For 10 point defects in crystals that contain strontium, the maximum gap near the Fermi level, change in volume per atom and distance to the site's neighbours given below were calculated at the PBE level using VASP.

```
crystal     crystal structure                                             defect  max. gap near the Fermi level (eV)  change in volume (%)  mean distance to neighbours (Å)
K5Sr2Sb3               I4/mmm                         Rb-doped, cell of 30 atoms                               0.447                  0.36                           3.8779
Sr2H3I                  P-3m1                         Te-doped, cell of 24 atoms                               2.188                 −0.57                           3.7963
SrCl2                fluorite                                           12.5% Se                               3.705                  2.25                           3.1320
Ba2SrZr3O9             P4/mmm                         La-doped, cell of 30 atoms                               3.139                 −0.20                           2.9325
SrTiO3       cubic perovskite                                           14.3% La                               2.020                  0.17                           2.7408
SrMg2N2                 P-3m1                                             25% Sb                               0.326                 13.70                           2.6371
Sr2CaO3                 P-3m1  8.33% N, −2.4% biaxial strain in the (0001) plane                               2.375                  0.73                           2.5349
SrCu2O2              I4_1/amd                                            12.5% F                               0.869                  2.26                           2.4992
Sr3AlAs3                 Cmce                         Si-doped, cell of 28 atoms                               0.817                 −0.51                           2.4578
BaSrZr2O6               I-42m                                            16.7% N                               2.117                  1.88                           2.1901
```

Comparing maximum gap near the Fermi level with change in volume per atom across the table reveals no clear trend. In terms of maximum gap near the Fermi level, SrCl2 with 12.5% Se (3.705 eV) and SrMg2N2 with 25% Sb (0.326 eV) mark the two ends of the range.